Calculated distance to the site's neighbours, substitution energy and change in volume per atom of point defects in crystals that contain silicon

For this exercise, 6 point defects in crystals that contain silicon were calculated with PBEsol in the unnamed code, and the table gives their distance to the site's neighbours, substitution energy and change in volume per atom.

```
crystal	crystal structure	defect	mean distance to neighbours (Å)	substitution energy (eV)	change in volume (%)
TaSi4C5	P3m1	Bi-doped, cell of 40 atoms	2.39	3.99	1.738
CoSi2	fluorite	Cd-doped, cell of 48 atoms	2.58	3.82	2.679
VSiC2	P3m1	Bi-doped, cell of 48 atoms	2.31	3.69	2.447
WSi2	I4/mmm	Ir-doped, cell of 27 atoms	2.62	2.69	1.386
Sc5Si3	P6_3/mcm	Ti-doped, cell of 48 atoms	2.74	0.19	-0.850
Si5Ge6Pb	P3m1	As-doped, cell of 36 atoms	2.60	-0.02	0.282
```

As a rule, the change in volume per atom and the substitution energy rise together here, although the rule need not hold for every pair. A case that runs against it is Cd-doped CoSi2, whose change in volume per atom of 2.679 % exceeds the 1.738 % of Bi-doped TaSi4C5, while its substitution energy of 3.82 eV is lower than the value for Bi-doped TaSi4C5, 3.99 eV. In this set, no crystal has a change in volume per atom above that of Cd-doped CoSi2 (2.679 %), and none has one below that of Ti-doped Sc5Si3 (-0.850 %).